The following table gives maximum zone-centre phonon frequency without LO shift, minimum direct gap and refractive index for each of 11 crystals of space group P2_1/m, as calculated at the PBEsol level in VASP 6.6.1.

```
crystal	max. phonon at Γ, no LO shift (cm⁻¹)	minimum direct gap (eV)	long-wavelength refractive index
Hf2GeN4	885.8	1.57	2.56
TiSnO3	767.8	2.07	2.48
BaTeO3	727.8	2.52	2.04
K2HBrO	3643.3	3.59	1.61
LaScO3	601.3	3.92	2.06
LuScO3	677.3	4.07	2.15
BaSO3	928.9	4.31	1.80
SrSO3	940.9	4.35	1.79
LiClO3	971.4	5.09	1.57
NaClO3	956.9	5.14	1.57
CsPH2O4	2401.4	5.43	1.57
```

There is a general tendency for the refractive index to be lower in crystals whose minimum direct gap is larger. An exception is found in LuScO3 and BaTeO3. The minimum direct gap is 4.07 eV for LuScO3 and 2.52 eV for BaTeO3, so LuScO3 has the larger minimum direct gap, while its refractive index, 2.15, is higher than that of BaTeO3, 2.04.